### Calculated density and volume per atom of crystals of three elements

The table below gathers 8 crystals of three elements and gives their density and volume per atom, all calculated with PET-OMAD-S in UPET.

```
crystal	structure	density (g/cm³)	volume per atom (Å³)
Pt2SiSn	Pmc2_1	12.8	17.36
Ta2GeC	Immm	12.7	14.63
TaVN	P3m1	11.6	11.74
GaIn3As4	P3m1	5.5	26.91
Si5Ge6Sn	Cm	4.3	22.28
Sr3CaF8	Pm-3m	4.1	15.23
Ge2SnO6	C222	3.6	18.25
RbAlH4	I-4m2	1.9	16.54
```

The volume per atom spans a range from 11.74 Å³ for TaVN up to 26.91 Å³ for GaIn3As4. No consistent relation between the volume per atom and the density emerges from these values. The mean atomic mass divided by the volume per atom gives the density. Expressed in u and Å³, that ratio becomes a value in g/cm³ once it is multiplied by 1.6605.